Below are the density of states near the Fermi level, Fermi velocity and mean nearest-neighbour distance of 8 crystals that contain nickel. They were calculated with the unnamed plane-wave code, using r2SCAN+SOC.

| crystal | structure | DOS within 0.2 eV of the Fermi level (states/eV per atom) | mean Fermi velocity (×10⁵ m/s) | mean nearest-neighbour distance (Å) |
|---|---|---|---|---|
| NiPdO2 | R-3m | 0.59 | 3.070 | 1.9414 |
| NiTeSe | P3m1 | 0.46 | 4.976 | 2.4719 |
| AlNi | CsCl type | 0.41 | 7.436 | 2.4798 |
| BaNiCu2 | R3m | 0.55 | 4.914 | 2.5574 |
| BaNiIr2 | R3m | 0.99 | 1.181 | 2.6185 |
| BaZn2Ni | R3m | 0.63 | 4.638 | 2.6385 |
| Ti2NiMo | P4/mmm | 0.89 | 3.108 | 2.6618 |
| NiBi | NiAs type | 0.66 | 5.328 | 2.6699 |

As a tendency, the density of states near the Fermi level was higher for crystals with a larger mean nearest-neighbour distance. One exception was AlNi: its mean nearest-neighbour distance was larger than that of NiPdO2 (2.4798 Å against 1.9414 Å), yet its density of states near the Fermi level was lower (0.41 states/eV per atom against 0.59 states/eV per atom). Of all entries, the mean nearest-neighbour distance of NiBi was largest (2.6699 Å), and that of NiPdO2 was smallest (1.9414 Å). A similar mean nearest-neighbour distance did not mean a similar density of states near the Fermi level: BaZn2Ni and Ti2NiMo had 2.6385 Å and 2.6618 Å, yet 0.63 states/eV per atom and 0.89 states/eV per atom.